Table of outward shift of the neighbours, defect formation energy and maximum shift of a host atom for point defects in crystals that contain aluminium

The table lists the outward shift of the neighbours, defect formation energy and maximum shift of a host atom of 10 point defects in crystals that contain aluminium, calculated with MACE-MPA-0 in MACE.

```
crystal     crystal structure                                                                  defect  mean outward shift of neighbours (Å)  defect formation energy (eV)  max. shift of a host atom (Å)
AlInAs2                 P-4m2                                            As vacancy, cell of 31 atoms                                 −0.42                          2.47                          0.670
Al3As2P                    Cc                                             P vacancy, cell of 35 atoms                                 −0.28                          3.62                          0.311
AlGaO3                    R32                                            Al vacancy, cell of 39 atoms                                  0.17                         11.83                          0.199
Al5As2P3                I-4m2                        Al-on-P antisite (site 1 of 2), cell of 50 atoms                                  0.16                          2.90                          0.194
AlIn4AsP4                 R3m                       Al-on-In antisite (site 3 of 4), cell of 30 atoms                                 −0.15                         −0.66                          0.180
Al2GaIn3N6                 Cm                       Ga-on-In antisite (site 1 of 3), cell of 36 atoms                                 −0.15                         −1.18                          0.169
Al5Mo                    R-3c                   Al vacancy (next to 10 Al and 2 Mo), cell of 47 atoms                                 −0.05                          0.86                          0.152
Sc3Al2InN6                 C2                       Sc-on-Al antisite (site 2 of 2), cell of 36 atoms                                  0.08                         −1.60                          0.089
GaAlN2                     Cm                       Al-on-Ga antisite (site 1 of 3), cell of 48 atoms                                 −0.05                         −1.86                          0.061
Al4NiPt3                   R3  Ni vacancy, −0.5% biaxial strain in the (0001) plane, cell of 31 atoms                                  0.00                          1.12                          0.040
```

Across the table, a higher defect formation energy and a larger maximum shift of a host atom generally occur together. The trend does not hold for the Ni vacancy in Al4NiPt3 and the Ga-on-In antisite in Al2GaIn3N6, among others: the Ni vacancy in Al4NiPt3 has the higher defect formation energy of the two (1.12 eV against −1.18 eV) but a smaller maximum shift of a host atom (0.040 Å against 0.169 Å). The Al vacancy in AlGaO3 has the highest defect formation energy (11.83 eV) and the Al-on-Ga antisite in GaAlN2 the lowest defect formation energy (−1.86 eV). All defects are treated as neutral. Their energies are given for exchange of atoms with the pure elements.